12 crystals of 5 elements were calculated with r2SCAN in the unnamed plane-wave code. The table gives their volume per atom, band gap and formation energy. The column of mean atomic mass was taken from the formulas, not computed.

| crystal | structure | volume per atom (Å³) | band gap (eV) | mean atomic mass (u) | formation energy (eV/atom) |
|---|---|---|---|---|---|
| Zn2CdHg3Te3S3 | Cm | 28.206 | 0.000 | 110.33 | -0.4230 |
| Al3In3Sb2AsP3 | P31m | 26.194 | 0.443 | 69.73 | -0.3359 |
| Ta2FeRuPb4O12 | I4/mmm | 12.890 | 0.000 | 76.98 | -1.9328 |
| Lu2Sc2Ga2InN7 | Imm2 | 11.626 | 1.431 | 56.58 | -1.1872 |
| ZrHfTa4Nb6N12 | Cm | 10.812 | 0.000 | 71.63 | -1.3742 |
| Zr2HfSnTe2O6 | Fmm2 | 19.414 | 0.000 | 69.24 | -2.4664 |
| Na12In2CuAgO8 | Amm2 | 17.693 | 0.000 | 33.54 | -1.1643 |
| Al3GaGeSb2Te | Cm | 28.056 | 0.987 | 74.30 | -0.2561 |
| ScGeBiTe2S2 | Imm2 | 28.406 | 0.000 | 92.27 | -0.6528 |
| Sr2CaMgCu4Sb4 | C2/m | 23.718 | 0.000 | 81.74 | -0.6566 |
| ZnAg2SiSe2S2 | C2 | 22.308 | 1.249 | 66.41 | -0.5171 |
| SrCaZrTiO6 | P-42_1m | 12.509 | 2.508 | 36.28 | -3.4851 |

ScGeBiTe2S2 has the largest volume per atom in the table, 28.406 Å³, and ZrHfTa4Nb6N12 the smallest, 10.812 Å³. The volume per atom and the formation energy tend to increase together across the table.

Zr2HfSnTe2O6 and Lu2Sc2Ga2InN7 go against this: Zr2HfSnTe2O6 has the larger volume per atom (19.414 Å³ against 11.626 Å³), yet its formation energy is lower, -2.4664 eV/atom against -1.1872 eV/atom. Another case is ScGeBiTe2S2 against Al3In3Sb2AsP3. The volume per atom is 28.406 Å³ for ScGeBiTe2S2 and 26.194 Å³ for Al3In3Sb2AsP3, so ScGeBiTe2S2 has the larger volume per atom. Its formation energy, however, is lower, at -0.6528 eV/atom compared with -0.3359 eV/atom for Al3In3Sb2AsP3. 4 entries contain tellurium. Their volume per atom averages 26.020 Å³, compared with 17.219 Å³ for the others.